**Data set of density of states near the Fermi level, volume per atom and density for crystals that contain aluminium**

The table below contains 9 crystals that contain aluminium. For each of them it gives the density of states near the Fermi level, volume per atom and density, which were calculated with PBEsol using VASP.

```json
[
  {"crystal": "MgAl2Ge2", "structure": "P-3m1", "DOS within 0.2 eV of the Fermi level (states/eV per atom)": 0.18, "volume per atom (Å³)": 19.494, "density (g/cm³)": 3.81},
  {"crystal": "TiNbAl5Cu", "structure": "P4/mmm", "DOS within 0.2 eV of the Fermi level (states/eV per atom)": 0.73, "volume per atom (Å³)": 15.336, "density (g/cm³)": 4.59},
  {"crystal": "Al2CuAg", "structure": "P4/mmm", "DOS within 0.2 eV of the Fermi level (states/eV per atom)": 0.37, "volume per atom (Å³)": 14.694, "density (g/cm³)": 6.37},
  {"crystal": "ZrZn2Al", "structure": "P4/mmm", "DOS within 0.2 eV of the Fermi level (states/eV per atom)": 0.33, "volume per atom (Å³)": 16.223, "density (g/cm³)": 6.37},
  {"crystal": "Zn5AlAgSn", "structure": "R3m", "DOS within 0.2 eV of the Fermi level (states/eV per atom)": 0.32, "volume per atom (Å³)": 17.342, "density (g/cm³)": 6.95},
  {"crystal": "CrAl2FeCo4", "structure": "R-3m", "DOS within 0.2 eV of the Fermi level (states/eV per atom)": 0.60, "volume per atom (Å³)": 11.164, "density (g/cm³)": 7.39},
  {"crystal": "AlFeCo2", "structure": "Heusler", "DOS within 0.2 eV of the Fermi level (states/eV per atom)": 0.28, "volume per atom (Å³)": 11.116, "density (g/cm³)": 7.50},
  {"crystal": "TiAlAgPd", "structure": "F-43m", "DOS within 0.2 eV of the Fermi level (states/eV per atom)": 0.54, "volume per atom (Å³)": 15.293, "density (g/cm³)": 7.85},
  {"crystal": "Ta3AlC4", "structure": "C2/m", "DOS within 0.2 eV of the Fermi level (states/eV per atom)": 0.25, "volume per atom (Å³)": 10.645, "density (g/cm³)": 12.05}
]
```

The largest volume per atom in the table belongs to MgAl2Ge2, at 19.494 Å³. The smallest belongs to Ta3AlC4, at 10.645 Å³. The density and the volume per atom tend to run in opposite directions here: a higher density usually comes with a smaller volume per atom. Compare Zn5AlAgSn with TiNbAl5Cu. Although Zn5AlAgSn has the higher density (6.95 g/cm³, against 4.59 g/cm³ for TiNbAl5Cu), its volume per atom of 17.342 Å³ is larger than the 15.336 Å³ of TiNbAl5Cu. In Zn5AlAgSn the atoms average 73 u, while in TiNbAl5Cu they average 42 u. This difference in mass is why Zn5AlAgSn is the denser of the two, despite its larger volume per atom. TiAlAgPd and CrAl2FeCo4 also go against the tendency. Of the two, TiAlAgPd has the higher density (7.85 g/cm³ versus 7.39 g/cm³), and still its volume per atom is larger, with 15.293 Å³ for TiAlAgPd against 11.164 Å³ for CrAl2FeCo4. TiAlAgPd is denser than CrAl2FeCo4 even though its volume per atom is larger. The reason is that its atoms are heavier on average, 72 u against 50 u.